This table covers 16 crystals of space group I4_1/amd that contain oxygen. The columns give lattice parameters a, calculated with PBE+U in VASP 6.6.1. Unlike the other values, the mean atomic mass is fixed by the formula.

| crystal | a (Å) | mean atomic mass (u) |
|---|---|---|
| V2Hg2OF6 | 7.717 | 57.55 |
| Co2Hg2OF6 | 7.526 | 59.00 |
| PrVO4 | 7.484 | 42.64 |
| Gd2Ru2O7 | 7.283 | 57.15 |
| TbVO4 | 7.239 | 45.64 |
| DyVO4 | 7.208 | 46.24 |
| Cr2Sn2O7 | 7.153 | 41.22 |
| ErVO4 | 7.151 | 47.03 |
| TmVO4 | 7.120 | 47.31 |
| Lu2Cr2O7 | 7.007 | 51.45 |
| Fe2HgO4 | 6.278 | 53.75 |
| FeRh2O4 | 6.089 | 46.52 |
| GeFe2O4 | 6.040 | 35.47 |
| V2SbO5 | 5.941 | 37.95 |
| GaCo2O4 | 5.888 | 35.94 |
| MgNi2O4 | 5.667 | 29.38 |

- Sorted by mean atomic mass, the crystals show a mostly rising lattice parameter a. A crystal with a higher mean atomic mass usually has a larger lattice parameter a.
- Fe2HgO4 and PrVO4 break the trend. The mean atomic mass is higher for Fe2HgO4 (53.75 u) than for PrVO4 (42.64 u). The lattice parameter a is smaller for Fe2HgO4 (6.278 Å) than for PrVO4 (7.484 Å).
- V2Hg2OF6 has the largest lattice parameter a in the table, 7.717 Å. The smallest lattice parameter a belongs to MgNi2O4, with 5.667 Å.
- 3 crystals contain iron. Their mean lattice parameter a is 6.136 Å. For the others it is 6.953 Å.